This table brings together the change in volume per atom, distance to the site's neighbours and substitution energy of 9 copper-doped crystals. The numbers come from calculations with r2SCAN in the unnamed code.

| crystal | crystal structure | defect | change in volume (%) | mean distance to neighbours (Å) | substitution energy (eV) |
|---|---|---|---|---|---|
| In2Ag | I4/mcm | Cu-doped, cell of 24 atoms | -1.6 | 2.8527 | 0.14 |
| Ru | fcc | Cu-doped, cell of 27 atoms | -0.3 | 2.7026 | 0.42 |
| MgCd5Te6 | P3m1 | Cu-doped, cell of 36 atoms | -1.9 | 2.6027 | 1.55 |
| WSi2 | P6_222 | Cu-doped, cell of 27 atoms | 0.2 | 2.5989 | 0.01 |
| GaNi | CsCl type | Cu-doped, cell of 32 atoms | 0.6 | 2.5307 | 0.70 |
| GaAs | zinc blende | Cu-doped, cell of 32 atoms | -0.8 | 2.3630 | 1.96 |
| Mg3ZnO4 | Pm-3m | Cu-doped, cell of 32 atoms | 0.2 | 2.1313 | 5.02 |
| BaMgF4 | Cmc2_1 | Cu-doped, cell of 24 atoms | -0.2 | 2.0365 | 5.94 |
| MgZnO2 | P3m1 | Cu-doped, cell of 32 atoms | -0.1 | 1.9853 | 2.69 |

There is a general tendency for a larger distance to the site's neighbours to come with a lower substitution energy, with some exceptions. Compare Cu-doped Ru with Cu-doped WSi2: the distance to the site's neighbours is larger for Cu-doped Ru (2.7026 Å against 2.5989 Å), while the substitution energy is higher (0.42 eV against 0.01 eV).

At the top of the range, the substitution energy of Cu-doped BaMgF4 is highest, at 5.94 eV. At the bottom sits Cu-doped WSi2, with 0.01 eV. Averaged over the 4 crystals that contain magnesium, the substitution energy is 3.80 eV. For the others it is 0.65 eV. All defects here are neutral. Their energies are for atoms exchanged with the pure elements.